**Formation energies of crystals that contain oxygen**

Listed here are 8 crystals that contain oxygen together with their formation energies. The values come from LDA calculations run in the unnamed plane-wave code. The column for mean atomic mass needs no calculation, since the formula determines it.

\begin{tabular}{lrr}
\hline
crystal & formation energy (eV/atom) & mean atomic mass (u) \\
\hline
BaO (CsCl type) & -2.61 & 77 \\
Na2MoO4 (spinel) & -2.29 & 29 \\
PbZrO3 (Amm2) & -2.76 & 69 \\
Li2O2 (P6\_3/mmc) & -1.69 & 11 \\
V2O5 (P2\_1/m) & -2.55 & 26 \\
PbZrO3 (Pm-3m) & -2.71 & 69 \\
SrO2 (Pnma) & -2.20 & 40 \\
V2O5 (Pmmn) & -2.55 & 26 \\
\hline
\end{tabular}

- The highest formation energy in the table belongs to Li2O2, at -1.69 eV/atom, and the lowest to PbZrO3 (Amm2), at -2.76 eV/atom.
- Crystals with a higher mean atomic mass tend to have a lower formation energy.
- One exception is SrO2. Its mean atomic mass of 40 u is higher than the 26 u of V2O5 (P2_1/m), but its formation energy, -2.20 eV/atom, is higher than that of V2O5 (P2_1/m), -2.55 eV/atom.